## Density, elastic constant C12 and Young's modulus in crystals of three elements

For 13 crystals of three elements I computed the density, elastic constant C12 and Young's modulus using PBE as implemented in GPAW. The values are collected below.

| crystal | density (g/cm³) | C12 (GPa) | Young's modulus (GPa) |
|---|---|---|---|
| AlFe2W (Heusler) | 10.622 | 229 | 168.4 |
| TaNbGe2 (P4/mmm) | 9.575 | 175 | 152.7 |
| Sc3SnC (Pm-3m) | 4.753 | 41 | 195.5 |
| LiRu2W (Heusler) | 11.847 | 165 | 233.8 |
| CsCdCl3 (cubic perovskite) | 3.889 | 19 | 36.8 |
| VAlFe2 (Heusler) | 6.734 | 127 | 342.1 |
| In2BP3 (I-4m2) | 4.455 | 34 | 102.8 |
| TaV2W (Heusler) | 12.682 | 165 | 155.7 |
| Sc3TlC (Pm-3m) | 6.206 | 40 | 195.0 |
| Sr2ClF3 (R3m) | 3.576 | 28 | 44.1 |
| K2TiF6 (P-3m1) | 2.853 | 19 | 32.2 |
| ScCuTe2 (P3m1) | 5.745 | 41 | 60.4 |
| CsLiBr2 (P4/nmm) | 3.588 | 20 | 13.8 |

As a rule, a higher Young's modulus goes with a higher density in this table. An exception I find is Sc3SnC, whose Young's modulus (195.5 GPa) is higher than that of TaNbGe2 (152.7 GPa) while its density (4.753 g/cm³) is lower than that of TaNbGe2 (9.575 g/cm³).

I see the same kind of exception for VAlFe2 and TaV2W. With 342.1 GPa, VAlFe2 has a higher Young's modulus than TaV2W with 155.7 GPa, but its density of 6.734 g/cm³ is lower than the 12.682 g/cm³ of TaV2W. The highest Young's modulus here belongs to VAlFe2, at 342.1 GPa. At the other end is CsLiBr2, with 13.8 GPa.

PBE usually gives volumes slightly larger than measured, and so densities slightly too low.